The table below gives the surface energy and mean nearest-neighbour distance of 8 films with (110) faces, calculated with PET-OMAD-S in UPET 0.3.1.

\begin{tabular}{lrrrr}
\hline
crystal & crystal structure & film & surface energy (J/m²) & mean nearest-neighbour distance (Å) \\
\hline
HgSe(110) & zinc blende & 4.3 Å & 0.2 & 2.57 \\
TiIn(110) & P4/mmm & 10.5 Å & 1.3 & 2.90 \\
Pd8Mo(110) & I4/mmm & 5.8 Å & 1.7 & 2.66 \\
Mo(110) & bcc & 11.2 Å & 3.0 & 2.65 \\
AlSb(110) & zinc blende & 8.7 Å & 0.6 & 2.65 \\
ZrSi(110) & Cmcm & 3.5 Å & 2.4 & 2.54 \\
AlCu(110) & P4/mmm & 9.8 Å & 1.3 & 2.56 \\
SiO2(110) & I-42d & 10.7 Å & 2.0 & 1.60 \\
\hline
\end{tabular}

The largest mean nearest-neighbour distance in the table belongs to TiIn(110), at 2.90 Å, and the smallest to SiO2(110), at 1.60 Å. There is no clear connection between the surface energy and the mean nearest-neighbour distance of these crystals.